Lattice parameter a, Poisson's ratio and Young's modulus computed for crystals of space group P-43m that contain arsenic

What follows is a table of lattice parameter a, Poisson's ratio and Young's modulus for 14 crystals of space group P-43m that contain arsenic, computed with MACE-MPA-0 in MACE 0.3.16. The mean atomic mass column did not need any calculation, since it comes straight from the chemical formula.

```
crystal     a (Å)  mean atomic mass (u)  Poisson's ratio  Young's modulus (GPa)
Li4Mg4As3P  6.165                 31.73             0.24                     87
Ga4As3P     5.679                 66.83             0.27                     98
Cu3AsSe4    5.631                 72.68             0.39                     35
Ga3InAs4    5.869                 77.96             0.30                     66
GaAl3As4    5.727                 56.29             0.31                     91
Nb2Cd3As4   6.062                 91.41             0.37                     46
Li4Zn4AsP3  5.810                 38.09             0.25                    104
Al4AsP3     5.543                 34.47             0.30                    112
B4As3P      4.738                 37.37             0.29                    216
GaIn3As4    6.090                 89.23             0.32                     60
Ga4Sb3As    6.094                 89.89             0.27                     67
In4Sb3As    6.512                112.44             0.32                     47
Ga4AsP3     5.565                 55.84             0.27                    108
In4As3N     5.880                 87.26             0.36                     49
```

The Poisson's ratio and the Young's modulus mostly move in opposite directions here, with a higher Poisson's ratio usually meaning a lower Young's modulus. An example that does not fit is Al4AsP3, whose Poisson's ratio of 0.30 is higher than the 0.24 of Li4Mg4As3P, while its Young's modulus, at 112 GPa, is higher than the 87 GPa of Li4Mg4As3P. The Poisson's ratio ranges from 0.24 for Li4Mg4As3P up to 0.39 for Cu3AsSe4.